Calculated values of the band gaps follow for 10 crystals of four elements. The method is WC, and the program is Quantum ESPRESSO. The structures used here are those relaxed with r2SCAN. The mean atomic mass requires no calculation beyond the formula.

| crystal | structure | band gap (eV) | mean atomic mass (u) |
|---|---|---|---|
| Tl3SeO4F | I4/mcm | 2.841 | 86.12 |
| AlGa3TlP5 | R3m | 0.476 | 59.54 |
| ScAlIn2N4 | P2/m | 0.855 | 44.70 |
| HfNb2NiSi4 | Pm | 0.000 | 66.92 |
| PdPt2IrSi4 | Pm | 0.000 | 100.14 |
| BaSrHf2O6 | P4/mmm | 3.634 | 67.79 |
| GaBSbN | Pmn2_1 | 0.000 | 54.08 |
| Al2In2PN3 | Pmm2 | 0.000 | 44.57 |
| ZrHfTi2O8 | Cm | 3.373 | 41.12 |
| HfTa2MoC4 | R3m | 0.000 | 85.55 |

With mean atomic mass values of 66.92 u and 67.79 u, HfNb2NiSi4 and BaSrHf2O6 are nearly alike in this respect, yet their band gap is 0.000 eV and 3.634 eV, respectively. Between the mean atomic mass and the band gap there is no clear relation in this data.

Whether every crystal listed here can be made is not determined by these calculations, and some are known only as calculated structures.